This table reports calculated change in volume per atom and gap between filled and empty levels for 16 point defects in crystals that contain oxygen. The calculations used PBEsol in the unnamed plane-wave code.

\begin{tabular}{lrrrr}
\hline
crystal & crystal structure & defect & change in volume (\%) & gap between filled and empty levels (eV) \\
\hline
Ta2O5 & Pmmn & 12.5\% Mn & -2.513 & 0.00 \\
BaTiO3 & P4mm & 25\% Sr & -1.746 & 1.86 \\
CrBO3 & R-3c & Co-doped, cell of 40 atoms & -1.278 & 0.61 \\
LuAsO4 & I4\_1/amd & P-doped, cell of 48 atoms & -1.120 & 3.88 \\
HfO2 & Pca2\_1 & Nb-doped, cell of 24 atoms & -0.610 & 0.00 \\
Bi2SeO2 & I4/mmm & 3.85\% Ru & -0.564 & 0.19 \\
K2TaNbO6 & Pm & Ti-doped, cell of 40 atoms & -0.453 & 0.00 \\
Li5TaO5 & C2/m & Nb-doped, cell of 66 atoms & -0.061 & 3.55 \\
ZnAl2O4 & spinel & Ga-doped, cell of 56 atoms & 0.587 & 3.87 \\
SrSiO3 & cubic perovskite & Ba-doped, cell of 40 atoms & 1.339 & 2.79 \\
SrTi2PbO6 & Pmm2 & Sn-doped, cell of 40 atoms & 1.480 & 2.31 \\
Zn4SiSnO8 & F-43m & H-doped, cell of 56 atoms & 1.492 & 0.00 \\
MgZn3O4 & Cm & Sn-doped, cell of 48 atoms & 2.076 & 0.57 \\
GeNi2O4 & spinel & In-doped, cell of 28 atoms & 3.645 & 0.00 \\
TiAl2O5 & Cmcm & S-doped, cell of 48 atoms & 3.652 & 2.29 \\
LiNbO3 & R-3 & P-doped, cell of 40 atoms & 6.639 & 0.62 \\
\hline
\end{tabular}

Within the present data, the change in volume per atom gives no clear indication of the gap between filled and empty levels. The smallest change in volume per atom in the table is that of Ta2O5 with 12.5% Mn (−2.513 %), and the largest change in volume per atom is that of P-doped LiNbO3 (6.639 %). With almost equal change in volume per atom, 3.645 % for In-doped GeNi2O4 and 3.652 % for S-doped TiAl2O5, the two crystals still differ markedly in gap between filled and empty levels, at 0.00 eV and 2.29 eV.